# Notes on crystals of space group P4/mmm: degrees of spin polarisation near the Fermi level

We consider 17 crystals of space group P4/mmm. Their degrees of spin polarisation near the Fermi level were computed in GPAW at the PBE level and are listed below. A prior relaxation with PBEsol provided the crystal structures. The mean atomic mass in the table was not computed. It is fixed by the chemical formula.

| crystal | degree of spin polarisation (%) | mean atomic mass (u) |
|---|---|---|
| MnFe3 | 41.3 | 55.62 |
| Ba2CoMoO6 | 58.9 | 52.55 |
| Nb2CoCu | 7.4 | 77.07 |
| La2NbCoS6 | 4.0 | 62.20 |
| Ba2FeMoO6 | 34.3 | 52.24 |
| CeWPb2S6 | 43.5 | 93.07 |
| AlInCo6N2 | 20.5 | 52.34 |
| Mn6ZnAlC2 | 39.8 | 44.60 |
| La2GaRuO6 | 25.3 | 54.46 |
| Fe6NiPt | 52.7 | 73.61 |
| Mn6ZnSnC2 | 37.9 | 53.77 |
| Mn5Co4Pt | 73.5 | 70.55 |
| TiCo2Ag | 83.4 | 68.40 |
| ScVZn2 | 17.1 | 56.66 |
| MnFe3N | 33.2 | 47.30 |
| Mn6ZnGaC2 | 42.6 | 48.88 |
| Mn6ZnInC2 | 43.1 | 53.39 |

For these crystals, the degree of spin polarisation near the Fermi level and the mean atomic mass appear to be unrelated. A similar degree of spin polarisation near the Fermi level does not imply a similar mean atomic mass. For CeWPb2S6 the values are 43.5 % and 93.07 u. For Mn6ZnInC2 they are 43.1 % and 53.39 u. The results say nothing about whether every crystal here can be made. Several may exist only on paper.